Computed volume per atom and density for a set of crystals of space group I422

In what follows, 11 crystals of space group I422 are compared by their volume per atom and density, all calculated with PBE in Quantum ESPRESSO.

\begin{tabular}{lrr}
\hline
crystal & volume per atom (Å³) & density (g/cm³) \\
\hline
LiInNi2F8 & 11.452 & 4.7 \\
Al4CoPt & 15.284 & 6.6 \\
BaSrO4 & 15.497 & 5.2 \\
MnAl4Au & 16.433 & 6.1 \\
Ta4NiRu & 16.517 & 14.8 \\
Zr4CoCu & 18.625 & 7.2 \\
Zr4CoAg & 19.796 & 7.4 \\
Zr4CoHg & 20.382 & 8.5 \\
MnIn4Au & 22.143 & 8.9 \\
HgPtPb4 & 27.015 & 12.5 \\
HgPdPb4 & 27.049 & 11.6 \\
\hline
\end{tabular}

Crystals with a larger volume per atom mostly have a higher density as well. For Zr4CoHg, the volume per atom of 20.382 Å³ exceeds the 16.517 Å³ of Ta4NiRu, yet its density is lower, 8.5 g/cm³ against 14.8 g/cm³, contrary to the trend. In terms of quantities per atom, density is the mean atomic mass divided by the volume per atom. Expressed in u and Å³, this ratio times 1.6605 yields g/cm³. Across the table, the volume per atom is largest for HgPdPb4 (27.049 Å³) and smallest for LiInNi2F8 (11.452 Å³). Among the 3 crystals that contain mercury, the mean volume per atom is 24.815 Å³, compared with 16.968 Å³ for the remaining ones.